Table: bulk modulus, mean nearest-neighbour distance, longitudinal speed of sound and Poisson's ratio of crystals that contain calcium

Here you find 9 crystals that contain calcium, each with its bulk modulus, mean nearest-neighbour distance, longitudinal speed of sound and Poisson's ratio. These numbers come from PET-OMAD-S calculations run in UPET.

```
crystal             bulk modulus (GPa)  mean nearest-neighbour distance (Å)  longitudinal speed of sound (km/s)  Poisson's ratio
CaF2 (Pnma)                         76                                 2.30                               5.772             0.32
Ca2MgS3 (P-3m1)                     64                                 2.72                               6.621             0.24
Ca4As2O (I4/mmm)                    59                                 2.55                               5.755             0.21
Sr3CaS4 (Pm-3m)                     53                                 2.95                               5.310             0.24
Na2CaYCuS4 (P-42m)                  51                                 2.52                               5.087             0.37
Sr3CaPb12 (Im-3m)                   38                                 3.45                               2.463             0.32
Sr2CaTe3 (P-3m1)                    36                                 3.23                               3.703             0.25
Sr3CaTe4 (Pm-3m)                    35                                 3.27                               3.614             0.24
Ca6As2PI3 (C2/m)                    31                                 2.96                               3.901             0.24
```

In most cases, the crystal with the higher longitudinal speed of sound has the smaller mean nearest-neighbour distance. An exception: Ca2MgS3 has a longitudinal speed of sound of 6.621 km/s and Na2CaYCuS4 one of 5.087 km/s, so the longitudinal speed of sound of Ca2MgS3 is higher. Even so, the mean nearest-neighbour distance of Ca2MgS3 (2.72 Å) is larger than that of Na2CaYCuS4 (2.52 Å). The mean nearest-neighbour distance is largest for Sr3CaPb12 (3.45 Å) and smallest for CaF2 (2.30 Å).